**Minimum optical phonon frequency, maximum zone-centre phonon frequency without LO shift and volume per atom of crystals that contain tin**

For 7 crystals that contain tin, the table gives the minimum optical phonon frequency, maximum zone-centre phonon frequency without LO shift and volume per atom. The calculations used SevenNet-l3i5 as implemented in SevenNet. The mean atomic mass follows directly from the formula and was not calculated.

| crystal | min. optical phonon at Γ (cm⁻¹) | mean atomic mass (u) | max. phonon at Γ, no LO shift (cm⁻¹) | volume per atom (Å³) |
|---|---|---|---|---|
| SiSn3O8 (P3m1) | −180.0 | 42.68 | 1043.42 | 25.94 |
| MoSnO5 (Amm2) | −240.9 | 42.09 | 829.65 | 14.52 |
| Ca2TiSnO6 (P4/mmm) | −170.5 | 34.27 | 788.23 | 12.59 |
| SrTi2SnO6 (P4/mmm) | −178.1 | 39.81 | 684.46 | 12.33 |
| CuPd2Sn (P4/mmm) | 72.4 | 98.77 | 178.51 | 15.87 |
| CdSnSb2 (R3m) | 22.9 | 118.66 | 174.39 | 36.35 |
| Na2InSn (F-43m) | 45.0 | 69.88 | 134.64 | 27.26 |

The largest volume per atom in the table is that of CdSnSb2, 36.35 Å³. The smallest is that of SrTi2SnO6, 12.33 Å³. The volume per atom and the mean atomic mass tend to rise together. SiSn3O8 and CuPd2Sn go against this tendency. The volume per atom of SiSn3O8 is larger (25.94 Å³ against 15.87 Å³), yet its mean atomic mass is lower (42.68 u against 98.77 u). The 4 crystals that contain oxygen have a mean volume per atom of 16.34 Å³. The others have a mean of 26.49 Å³. The table lists imaginary frequencies as negative numbers. Where one appears, the structure is unstable as given.